## Computed volume per atom, elastic constant C11 and longitudinal speed of sound of crystals that contain hafnium

The table lists the volume per atom, elastic constant C11 and longitudinal speed of sound of 15 crystals that contain hafnium, calculated at the PET-OMAD-S level with UPET.

| crystal | volume per atom (Å³) | C11 (GPa) | longitudinal speed of sound (km/s) |
|---|---|---|---|
| Zr3HfN4 (Pm-3m) | 11.668 | 547.8 | 6.95 |
| HfMoC (P3m1) | 13.770 | 375.0 | 5.16 |
| HfTaC2 (R3m) | 14.653 | 278.9 | 4.98 |
| HfSiC2 (P6_3mc) | 13.052 | 275.7 | 5.76 |
| HfNbB4 (P6/mmm) | 9.389 | 538.0 | 7.37 |
| HfP (rock salt) | 17.413 | 366.4 | 4.91 |
| HfTa2CN2 (P3m1) | 10.956 | 459.4 | 5.60 |
| Hf3Ga2Cu4 (P-62m) | 15.320 | 201.4 | 4.40 |
| HfPtRuSi2 (I-4m2) | 15.232 | 288.2 | 5.29 |
| HfOs (CsCl type) | 16.757 | 377.6 | 4.45 |
| HfTa3CN3 (Pm-3m) | 10.764 | 667.1 | 5.82 |
| Hf3InN4 (Pm-3m) | 11.763 | 466.5 | 5.68 |
| ZrHf2TaN4 (R-3m) | 11.226 | 428.1 | 5.88 |
| HfSnSe4 (I-4) | 30.533 | 19.6 | 2.00 |
| HfSiS (P4/nmm) | 16.208 | 243.3 | 5.56 |

A larger volume per atom is, for the most part, accompanied by a lower longitudinal speed of sound. One departure from the trend concerns HfSiS and HfTaC2: the volume per atom of HfSiS is larger (16.208 Å³ versus 14.653 Å³), yet its longitudinal speed of sound (5.56 km/s) is higher than that of HfTaC2 (4.98 km/s).